### Crystals that contain aluminium, densities of states near the Fermi level

I calculated the densities of states near the Fermi level of 9 crystals that contain aluminium with PBE, using ABINIT 10.8.3, and collected the results in the table below. The geometries were relaxed with PBEsol in a separate step before I ran these calculations. The column with the mean atomic mass comes from the formulas, not from the calculations.

| crystal | structure | mean atomic mass (u) | DOS within 0.2 eV of the Fermi level (states/eV per atom) |
|---|---|---|---|
| MgAl2 | cubic Laves | 26 | 0.35 |
| Ti3AlC | Pm-3m | 37 | 0.58 |
| Al3Ir | P-6m2 | 68 | 0.42 |
| Al5RhW2 | P4/mmm | 76 | 0.63 |
| Zr4AlGe | P-6m2 | 77 | 0.75 |
| Sr3Al2Sn2 | Immm | 79 | 0.31 |
| Al2Pt | antifluorite | 83 | 0.39 |
| Zr4AlIn | P-6m2 | 84 | 1.00 |
| AlPtMo6 | Pm-3 | 100 | 0.52 |

I find the highest density of states near the Fermi level for Zr4AlIn (1.00 states/eV per atom) and the lowest density of states near the Fermi level for Sr3Al2Sn2 (0.31 states/eV per atom). I could not find a clear link between the mean atomic mass and the density of states near the Fermi level in these data. Although Al2Pt (83 u) and Zr4AlIn (84 u) are close in mean atomic mass, their density of states near the Fermi level differs clearly, with 0.39 states/eV per atom for Al2Pt against 1.00 states/eV per atom for Zr4AlIn.